**Computed mean nearest-neighbour distance, Fermi velocity and density of states near the Fermi level of crystals that contain tungsten**

We consider 9 crystals that contain tungsten. Their mean nearest-neighbour distance, Fermi velocity and density of states near the Fermi level were computed in VASP 6.6.1 at the revTPSS level and are listed below.

| crystal | structure | mean nearest-neighbour distance (Å) | mean Fermi velocity (×10⁵ m/s) | DOS within 0.2 eV of the Fermi level (states/eV per atom) |
|---|---|---|---|---|
| WB2 | P6/mmm | 1.96 | 7.4 | 0.45 |
| W2C | CdI2 type | 2.11 | 7.0 | 0.47 |
| TaWN2 | P-6m2 | 2.21 | 5.5 | 0.41 |
| WAs | I4_1md | 2.55 | 4.2 | 0.61 |
| PtW | Pmma | 2.72 | 4.0 | 0.64 |
| Al2W | antifluorite | 2.62 | 3.9 | 1.13 |
| TaWC2 | Pmm2 | 2.21 | 3.8 | 0.61 |
| ZrWC2 | Pmm2 | 2.21 | 2.9 | 0.78 |
| ZrWN2 | P-6m2 | 2.19 | 2.9 | 0.21 |

A trend is visible. Crystals with a higher density of states near the Fermi level mostly show a larger mean nearest-neighbour distance. Not every pair follows this. WB2 has a density of states near the Fermi level of 0.45 states/eV per atom, and ZrWN2 one of 0.21 states/eV per atom. The mean nearest-neighbour distance of WB2 is smaller, however, at 1.96 Å compared with 2.19 Å. The mean nearest-neighbour distance reaches its maximum for PtW and its minimum for WB2. The two values are 2.72 Å and 1.96 Å.